We compute the work function and density of states near the Fermi level of 13 films that contain silicon with PBEsol, using CP2K, and collect the results in the table. Before these calculations, we relax the crystal structures with r2SCAN.

```json
[
  {"crystal": "Ta2WMoSi8(010)", "crystal structure": "Cmm2", "film": "4.0 Å", "work function (eV)": 4.620, "DOS within 0.2 eV of the Fermi level (states/eV per atom)": 0.933},
  {"crystal": "NbSi2(0001)", "crystal structure": "P6_222", "film": "13.1 Å", "work function (eV)": 4.215, "DOS within 0.2 eV of the Fermi level (states/eV per atom)": 0.645},
  {"crystal": "TaWMoSi6(100)", "crystal structure": "Fmm2", "film": "4.6 Å", "work function (eV)": 4.835, "DOS within 0.2 eV of the Fermi level (states/eV per atom)": 0.611},
  {"crystal": "NiRuSiGe(100)", "crystal structure": "P2_1", "film": "9.3 Å", "work function (eV)": 4.446, "DOS within 0.2 eV of the Fermi level (states/eV per atom)": 0.598},
  {"crystal": "CoPtSiGe(100)", "crystal structure": "Pmn2_1", "film": "8.7 Å", "work function (eV)": 4.831, "DOS within 0.2 eV of the Fermi level (states/eV per atom)": 0.579},
  {"crystal": "Pt2SiGe(100)", "crystal structure": "Pmn2_1", "film": "3.6 Å", "work function (eV)": 4.851, "DOS within 0.2 eV of the Fermi level (states/eV per atom)": 0.578},
  {"crystal": "WSi2(110)", "crystal structure": "I4/mmm", "film": "11.3 Å", "work function (eV)": 4.416, "DOS within 0.2 eV of the Fermi level (states/eV per atom)": 0.469},
  {"crystal": "HfTiMo2Si4(100)", "crystal structure": "C2/m", "film": "12.5 Å", "work function (eV)": 4.171, "DOS within 0.2 eV of the Fermi level (states/eV per atom)": 0.439},
  {"crystal": "TiCoSi4(010)", "crystal structure": "Amm2", "film": "6.9 Å", "work function (eV)": 4.748, "DOS within 0.2 eV of the Fermi level (states/eV per atom)": 0.429},
  {"crystal": "NiSi(010)", "crystal structure": "Pmmn", "film": "9.8 Å", "work function (eV)": 5.141, "DOS within 0.2 eV of the Fermi level (states/eV per atom)": 0.354},
  {"crystal": "CoNiSiGe(010)", "crystal structure": "Pmc2_1", "film": "17.5 Å", "work function (eV)": 4.443, "DOS within 0.2 eV of the Fermi level (states/eV per atom)": 0.352},
  {"crystal": "BaPt4Si4(100)", "crystal structure": "I4/m", "film": "8.4 Å", "work function (eV)": 4.370, "DOS within 0.2 eV of the Fermi level (states/eV per atom)": 0.327},
  {"crystal": "NiPdSi2(010)", "crystal structure": "Pmmn", "film": "8.2 Å", "work function (eV)": 4.874, "DOS within 0.2 eV of the Fermi level (states/eV per atom)": 0.320}
]
```

In this table, the density of states near the Fermi level and the work function show no clear relation. Of all entries, Ta2WMoSi8(010) has the highest density of states near the Fermi level, at 0.933 states/eV per atom, and NiPdSi2(010) has the lowest, at 0.320 states/eV per atom.